Table: volume per atom, bulk modulus, elastic constant C11 and shear modulus of crystals of space group P-4m2

Calculated values of volume per atom, bulk modulus, elastic constant C11 and shear modulus for 11 crystals of space group P-4m2 are given below. All runs used PET-OMat-S in UPET 0.3.1.

```
crystal     volume per atom (Å³)  bulk modulus (GPa)  C11 (GPa)  shear modulus (GPa)
MnCo2Ni4Pd                11.603                 156      222.6                 80.6
FeNi3CuPt3                12.957                 188      246.3                 76.1
Ga2PN                     15.962                 106      229.4                 71.1
Cu3Ag3N2                  16.998                  88      185.6                 23.3
RbScCuN2                  19.058                  53      101.8                 12.6
MgCuS2                    20.387                  65       94.2                 11.2
Si7Ge                     20.769                  84      171.6                 58.8
La2FeRuSi2                21.142                  60      155.9                 34.1
LuMgGa3In3                21.930                  53       79.3                 13.3
Zn4TeSeS2                 23.242                  57      102.9                 27.3
GaAgTe2                   31.802                  40       63.3                 15.9
```

A higher bulk modulus tended to go with a higher elastic constant C11 in this table. MgCuS2 and Zn4TeSeS2 were one exception. Although MgCuS2 had the higher bulk modulus (65 GPa, against 57 GPa for Zn4TeSeS2), its elastic constant C11 of 94.2 GPa was lower than the 102.9 GPa of Zn4TeSeS2. FeNi3CuPt3 came out with the highest elastic constant C11 (246.3 GPa), while GaAgTe2 had the lowest elastic constant C11 (63.3 GPa).